This table holds the calculated formation energy, effective electron mass and minimum direct gap of 14 crystals of four elements. The calculations were done in VASP at the PBE+D3(BJ) level. Bear in mind that some of these crystals exist only on paper, and calculations like these don't show which ones can be made.

| crystal | formation energy (eV/atom) | electron mass (mₑ) | minimum direct gap (eV) |
|---|---|---|---|
| Hf2Sn2SeS7 (P3m1) | −1.0831 | 0.45 | 1.09 |
| LiBiH4O4 (P2/m) | −1.2061 | 0.71 | 2.66 |
| Ga3InSe2S2 (Pm) | −0.5989 | 0.14 | 0.98 |
| ZrHf2Se2S4 (P3m1) | −1.5698 | 0.51 | 1.22 |
| NaP2HO6 (R32) | −1.3304 | 0.29 | 1.86 |
| SrZrI2O2 (P4mm) | −2.5590 | 0.72 | 2.08 |
| NbAlBr2N2 (Pm) | −0.9301 | 0.73 | 1.96 |
| GaB3PN3 (Cm) | −0.3602 | 0.64 | 1.26 |
| LaNbN2Cl2 (R3m) | −1.5433 | 1.55 | 1.88 |
| AuBiH4O4 (P2/m) | −0.8560 | 0.94 | 2.60 |
| Ga3In5Se6S2 (P3m1) | −0.5181 | 0.10 | 0.52 |
| TaVMo2O11 (R3m) | −2.2066 | 0.81 | 1.32 |
| ZrHfN2Cl2 (C2/m) | −1.9698 | 0.92 | 2.33 |
| Na4SrSe2F2 (P4/mmm) | −1.7680 | 0.41 | 1.51 |

On the whole, a larger effective electron mass tends to come with a larger minimum direct gap. This does not hold for LaNbN2Cl2 and LiBiH4O4. The effective electron mass of LaNbN2Cl2 is larger (1.55 mₑ against 0.71 mₑ), but its minimum direct gap of 1.88 eV is smaller than the 2.66 eV of LiBiH4O4.